The table below lists the density and transverse speed of sound of 11 crystals of space group C2, all calculated with PET-MAD-S 1.6 in UPET 0.3.1.

```
crystal,density (g/cm³),transverse speed of sound (km/s)
Ga3In2As5,5.41,2.5
HfTiN2,9.90,3.7
Sc2B3N5,3.64,5.6
Mg3ZnSi2Sn2N8,4.67,4.3
Al2In2Se3S3,4.79,2.5
Ga4N3F3,5.84,3.4
Ga3In2As2N3,6.17,3.0
TaNb3P4,7.61,3.6
In5As2P3,5.07,2.3
MgZn3Si2Sn2N8,5.47,4.1
In2Ag2SeS3,5.08,1.5
```

The highest density we found belongs to HfTiN2, at 9.90 g/cm³. The lowest belongs to Sc2B3N5, at 3.64 g/cm³. In this table we could not see any clear relation between the density and the transverse speed of sound.